### Band gaps for a set of crystals of space group Cm

For 10 crystals of space group Cm, I calculated the band gaps with PBE in FLEUR MaX-R8.1. The results are in the table below. For the structures themselves, I relied on an earlier relaxation with PBEsol. Unlike the other columns, the mean atomic mass is taken from the formula rather than from the calculations.

| crystal | mean atomic mass (u) | band gap (eV) |
|---|---|---|
| Al3InAs3P | 56.4 | 1.429 |
| NiCu2Ag | 73.4 | 0.000 |
| TaWCN | 97.7 | 0.000 |
| Hg5PbSe4S2 | 132.5 | 0.000 |
| Ge2SeS | 64.1 | 0.260 |
| Ge2TeS | 76.2 | 0.444 |
| ScAlGa2In2N6 | 43.8 | 1.374 |
| GaIn2SbAs2 | 95.2 | 0.000 |
| AlGa3O6 | 33.2 | 2.739 |
| VW2CN2 | 76.4 | 0.000 |

Of the crystals in the table, 3 contain aluminium. Their mean band gap is 1.847 eV, while that of the others is 0.101 eV. The band gap and the mean atomic mass tend to move in opposite directions: crystals with a larger band gap mostly show a lower mean atomic mass. This does not hold for Al3InAs3P and ScAlGa2In2N6. The band gap of Al3InAs3P is larger, at 1.429 eV against 1.374 eV, but its mean atomic mass is higher, at 56.4 u against 43.8 u.

It is worth keeping in mind that not all of these crystals are necessarily possible to make. Calculations like these cannot tell, and some exist only on paper.